Point defects in crystals that contain carbon compared by outward shift of the neighbours, maximum shift of a host atom and defect formation energy

The table lists the outward shift of the neighbours, maximum shift of a host atom and defect formation energy of 8 point defects in crystals that contain carbon. All values were calculated with MACE-MPA-0 in MACE.

```
crystal,crystal structure,defect,mean outward shift of neighbours (Å),max. shift of a host atom (Å),defect formation energy (eV)
ZrHf2C3,P-3m1,"Hf vacancy, cell of 23 atoms",0.10,0.1,8.24
TiSiC2,P6_3mc,"Ti vacancy, cell of 31 atoms",0.12,0.2,5.50
TaSiC2,P3m1,"Si vacancy (site 1 of 2), +1.5% biaxial strain in the (0001) plane, cell of 31 atoms",0.27,0.3,4.90
ZrHf2CN2,P3m1,"Hf vacancy (next to 3 C and 3 N), cell of 23 atoms",0.09,0.1,4.77
ZrHf3CN3,I4mm,"Hf vacancy (next to 2 C and 4 N), cell of 31 atoms",0.08,0.1,3.77
Nb10Si6C,P-31m,"Si vacancy, cell of 33 atoms",-0.01,0.1,3.18
Hf2SnC,P6_3/mmc,"Hf-on-Sn antisite, cell of 32 atoms",0.00,0.0,1.44
Si2Ge3C,P3m1,"Si-on-C antisite, cell of 24 atoms",0.26,0.3,-1.55
```

The Si vacancy in TaSiC2 has the largest outward shift of the neighbours in the table, at 0.27 Å. The Si vacancy in Nb10Si6C has the smallest, at -0.01 Å. The maximum shift of a host atom and the outward shift of the neighbours tend to rise together. Some crystals do not follow this. The Si vacancy in Nb10Si6C has a larger maximum shift of a host atom than the Hf-on-Sn antisite in Hf2SnC, at 0.1 Å against 0.0 Å. Yet its outward shift of the neighbours is smaller, at -0.01 Å against 0.00 Å.

Defect energies refer to neutral defects. The reference for added or removed atoms is the pure elements.